Results for crystals that contain manganese: longitudinal speed of sound, shear modulus, Poisson's ratio and maximum zone-centre phonon frequency without LO shift

Scope: 15 crystals that contain manganese. Quantities: longitudinal speed of sound, shear modulus, Poisson's ratio and maximum zone-centre phonon frequency without LO shift. Method: PET-OMat-S, run in UPET 0.3.1.

| crystal | longitudinal speed of sound (km/s) | shear modulus (GPa) | Poisson's ratio | max. phonon at Γ, no LO shift (cm⁻¹) |
|---|---|---|---|---|
| MnZnCd2O4 (P3m1) | 4.878 | 24.8 | 0.3861 | 515.51 |
| MgMnTeSe (Pmm2) | 3.783 | 12.4 | 0.3624 | 258.13 |
| MnAlNiPd (P4mm) | 5.184 | 46.4 | 0.3535 | 305.24 |
| MnFe9PdPt (Pm) | 4.831 | 55.4 | 0.3351 | 284.50 |
| MnNi2Pd2Pt3 (Cmmm) | 4.188 | 67.1 | 0.3157 | 224.49 |
| MnFe2Ni5Pt4 (Pmmm) | 4.706 | 87.9 | 0.2868 | 248.30 |
| Mn4C (Pm-3m) | 7.329 | 118.2 | 0.2773 | 742.29 |
| MnRuP2 (P2_1/m) | 6.821 | 108.0 | 0.2645 | 426.18 |
| TiMnCo2 (Heusler) | 5.993 | 86.2 | 0.2567 | 253.04 |
| MnWB2 (Amm2) | 6.596 | 163.2 | 0.2533 | 732.49 |
| Mn3CoB4 (Pm) | 8.248 | 158.2 | 0.2373 | 744.07 |
| Sr3HfMn2O9 (P4/mmm) | 6.508 | 92.3 | 0.2212 | 698.35 |
| MnCo3 (C2/m) | 5.562 | 105.5 | 0.1844 | 245.18 |
| MnCoNi (P3m1) | 5.160 | 104.2 | 0.1137 | 276.87 |
| Mn2CrSn (Heusler) | 3.471 | 45.4 | 0.0888 | 237.42 |

Crystals with a higher longitudinal speed of sound mostly have a higher shear modulus as well. One exception is MnAlNiPd against MnFe2Ni5Pt4: MnAlNiPd has the higher longitudinal speed of sound (5.184 km/s against 4.706 km/s), yet its shear modulus is lower (46.4 GPa against 87.9 GPa). Caveat: these results do not establish that every crystal here can be made. Some exist only on paper.